11 crystals of space group P2_13 that contain sulfur listed. Their mean nearest-neighbour distance and heat capacity at 300 K were calculated with PET-OMAD-S, run in UPET 0.3.1.

```
crystal  mean nearest-neighbour distance (Å)  isobaric heat capacity at 300 K (J/(K·mol of atoms))
PdSbS                                 2.5105                                                  23.8
NiSbS                                 2.3991                                                  23.5
PdAsS                                 2.3564                                                  23.3
NiAsS                                 2.3098                                                  22.9
IrSbS                                 2.4591                                                  22.8
CoSbS                                 2.3571                                                  22.6
CoAsS                                 2.2655                                                  21.9
SnSO                                  2.2949                                                  21.4
HfSO                                  2.2269                                                  20.9
ZrSO                                  2.2401                                                  20.8
TiSO                                  2.1118                                                  20.6
```

For mean nearest-neighbour distance, PdSbS is at the top with 2.5105 Å and TiSO at the bottom with 2.1118 Å. Where the mean nearest-neighbour distance is larger, the heat capacity at 300 K is mostly higher as well. One case that does not fit: IrSbS against PdAsS. The mean nearest-neighbour distance of IrSbS is larger (2.4591 Å against 2.3564 Å). Its heat capacity at 300 K is lower (22.8 J/(K·mol of atoms) against 23.3 J/(K·mol of atoms)). Down the group, mean nearest-neighbour distance goes up and down: TiSO 2.1118 Å, ZrSO 2.2401 Å, HfSO 2.2269 Å.